Calculations with PBE in VASP 6.6.1 gave volume per atom and density for 12 crystals of space group Cmmm. The table collects the results. The column of mean atomic mass needs no calculation. The formula fixes it.

\begin{tabular}{lrrr}
\hline
crystal & mean atomic mass (u) & volume per atom (Å³) & density (g/cm³) \\
\hline
CsI & 129.9 & 50.8 & 4.2 \\
Sn2As2Se & 93.2 & 32.1 & 4.8 \\
KNb3O & 66.8 & 26.0 & 4.3 \\
Sc3AlP & 38.6 & 25.0 & 2.6 \\
Mg3Se4 & 55.5 & 22.1 & 4.2 \\
MgH2 & 8.8 & 18.8 & 0.8 \\
MgSi4N & 25.1 & 16.6 & 2.5 \\
Be4Se3 & 39.0 & 15.7 & 4.1 \\
Nb2Si2O & 51.6 & 14.1 & 6.1 \\
FePt & 125.5 & 14.0 & 14.9 \\
MgZn5O6 & 37.3 & 10.1 & 6.1 \\
Be7S & 11.9 & 9.6 & 2.1 \\
\hline
\end{tabular}

In most pairs of crystals, the one with the higher density also has the higher mean atomic mass. One exception is Nb2Si2O. Its density of 6.1 g/cm³ exceeds the 4.2 g/cm³ of CsI. Its mean atomic mass, 51.6 u, is nevertheless lower than the 129.9 u of CsI. The volume per atom of CsI is 50.8 Å³. That of Nb2Si2O is 14.1 Å³. This difference outweighs the heavier atoms of CsI. As a result, CsI is the less dense crystal. MgZn5O6 and Mg3Se4 likewise run against the tendency. The density of MgZn5O6, 6.1 g/cm³, is higher than that of Mg3Se4, 4.2 g/cm³. The mean atomic mass of MgZn5O6, 37.3 u, is still lower than that of Mg3Se4, 55.5 u. Mg3Se4 has the heavier atoms of the two. It is still the less dense one. Its atoms take up more room, at 22.1 Å³ per atom against 10.1 Å³ for MgZn5O6. Density is the mean atomic mass divided by the volume per atom, so this explains the difference.